# Films with (100) faces that contain oxygen: minimum direct gap, electron affinity and ionisation energy

Minimum direct gap, electron affinity and ionisation energy were calculated for 13 films with (100) faces that contain oxygen with PBE0@PBE in GPAW and are collected below. Before the runs, all structures had been relaxed with PBEsol.

```json
[
  {"crystal": "ZrHfO4(100)", "crystal structure": "Pmmn", "film": "5.4 Å", "minimum direct gap (eV)": 5.06, "electron affinity (eV)": 1.154, "ionisation energy (eV)": 6.21},
  {"crystal": "SiGeO4(100)", "crystal structure": "P-42_1m", "film": "8.6 Å", "minimum direct gap (eV)": 5.65, "electron affinity (eV)": 4.550, "ionisation energy (eV)": 10.20},
  {"crystal": "Ga2O3(100)", "crystal structure": "C2/m", "film": "6.0 Å", "minimum direct gap (eV)": 4.74, "electron affinity (eV)": 4.053, "ionisation energy (eV)": 8.79},
  {"crystal": "HfO2(100)", "crystal structure": "I4_1/amd", "film": "4.0 Å", "minimum direct gap (eV)": 6.97, "electron affinity (eV)": 2.002, "ionisation energy (eV)": 8.71},
  {"crystal": "SnSiO4(100)", "crystal structure": "Pmn2_1", "film": "5.9 Å", "minimum direct gap (eV)": 3.88, "electron affinity (eV)": 5.431, "ionisation energy (eV)": 9.29},
  {"crystal": "HfMoO5(100)", "crystal structure": "Pmn2_1", "film": "7.7 Å", "minimum direct gap (eV)": 4.83, "electron affinity (eV)": 4.068, "ionisation energy (eV)": 8.60},
  {"crystal": "AlInO3(100)", "crystal structure": "C2/m", "film": "6.3 Å", "minimum direct gap (eV)": 4.99, "electron affinity (eV)": 3.397, "ionisation energy (eV)": 8.32},
  {"crystal": "Zr3S2O4(100)", "crystal structure": "–", "film": "8 Å, S at the surface", "minimum direct gap (eV)": 3.87, "electron affinity (eV)": 4.307, "ionisation energy (eV)": 7.54},
  {"crystal": "SnO2(100)", "crystal structure": "rutile", "film": "11.9 Å", "minimum direct gap (eV)": 3.86, "electron affinity (eV)": 6.011, "ionisation energy (eV)": 9.72},
  {"crystal": "GaInO3(100)", "crystal structure": "C2/m", "film": "19.1 Å", "minimum direct gap (eV)": 4.11, "electron affinity (eV)": 4.202, "ionisation energy (eV)": 8.30},
  {"crystal": "Li3Al2GaO6(100)", "crystal structure": "C2/m", "film": "4.3 Å", "minimum direct gap (eV)": 4.66, "electron affinity (eV)": 1.575, "ionisation energy (eV)": 6.24},
  {"crystal": "YPO4(100)", "crystal structure": "–", "film": "10 Å, O at the surface", "minimum direct gap (eV)": 7.75, "electron affinity (eV)": 1.416, "ionisation energy (eV)": 8.98},
  {"crystal": "ZrO2(100)", "crystal structure": "P4_2/nmc", "film": "9.0 Å", "minimum direct gap (eV)": 5.72, "electron affinity (eV)": 1.025, "ionisation energy (eV)": 6.65}
]
```

Where the electron affinity is larger, the minimum direct gap is mostly smaller. SiGeO4(100) and Li3Al2GaO6(100) go against the trend. Electron affinity: 4.550 eV and 1.575 eV. Minimum direct gap: 5.65 eV and 4.66 eV, so the minimum direct gap of SiGeO4(100) is larger. Of all entries, SnO2(100) has the largest electron affinity and ZrO2(100) the smallest (6.011 eV and 1.025 eV).